**Calculated distance to the site's neighbours and change in volume per atom of aluminium-doped crystals**

This table gives calculated values of the distance to the site's neighbours and change in volume per atom for 10 aluminium-doped crystals. The calculations were carried out with MACE-MPA-0+D3(BJ) in MACE 0.3.16.

| crystal | crystal structure | defect | mean distance to neighbours (Å) | change in volume (%) |
|---|---|---|---|---|
| SiGe5N8 | Pm | Al-doped, cell of 28 atoms | 1.840 | 0.1 |
| HgO | Pnma | Al-doped, cell of 32 atoms | 1.809 | -2.3 |
| InAgO2 | R-3m | Al-doped, cell of 28 atoms | 1.954 | -4.5 |
| HfSnO4 | Cmmm | Al-doped, +1.6% biaxial strain in the (100) plane, cell of 24 atoms | 2.013 | -1.9 |
| Ge2SiN4 | I-42d | Al-doped, cell of 28 atoms | 1.868 | -0.9 |
| ZrSe2 | CdI2 type | Al-doped, cell of 27 atoms | 2.591 | -0.4 |
| Hg2TeSe | R3m | Al-doped, cell of 28 atoms | 2.489 | -1.9 |
| Mg4Si3SnN8 | C2 | Al-doped, cell of 32 atoms | 1.900 | 1.2 |
| Si3N4 | I-43d | Al-doped, cell of 28 atoms | 1.853 | 1.1 |
| Mn3Zn2O8 | P6_3mc | Al-doped, cell of 26 atoms | 1.819 | -1.0 |

In this set, Al-doped ZrSe2 stands at the top in distance to the site's neighbours, with 2.591 Å, and Al-doped HgO at the bottom, with 1.809 Å. The distance to the site's neighbours does not follow the change in volume per atom in any evident way here. The 4 crystals that contain silicon have a mean distance to the site's neighbours of 1.865 Å, compared with 2.112 Å for the others.